Surface energy and work function for films that contain rhodium

12 films that contain rhodium, each with its surface energy and work function. The numbers come from my PBE calculations in VASP 6.6.1.

```
crystal          crystal structure    film  surface energy (J/m²)  work function (eV)
AuRhPb4(100)                  I422   7.1 Å                   0.35               3.558
RhIrO4(010)                   Cmmm   6.4 Å                   1.06               6.244
Al2PtRh(110)                P4/mmm   6.6 Å                   1.20               4.836
Pd2Rh(100)                    C2/m  13.5 Å                   1.70               5.236
AlRh(110)                CsCl type   6.4 Å                   1.85               4.761
RhGe(100)                     Pnma  11.4 Å                   1.90               4.541
PtRh(11-20)                   R-3m   8.3 Å                   2.07               5.061
Co4Ni2Rh(11-20)                R3m   5.1 Å                   2.22               4.420
Al2RhRu(110)                P4/mmm   4.2 Å                   2.22               4.723
CoRh(11-20)                WC type   5.3 Å                   2.30               4.536
Rh2Ir(11-20)             CdI2 type   6.8 Å                   2.55               4.610
RhRe(110)                   P4/mmm   9.5 Å                   3.05               4.884
```

RhIrO4(010) has the largest work function in the table, 6.244 eV. AuRhPb4(100) has the smallest, 3.558 eV. There is no obvious link between the work function and the surface energy in these data. The work function hardly differs between Al2PtRh(110) (4.836 eV) and RhRe(110) (4.884 eV). The surface energy does: 1.20 J/m² against 3.05 J/m².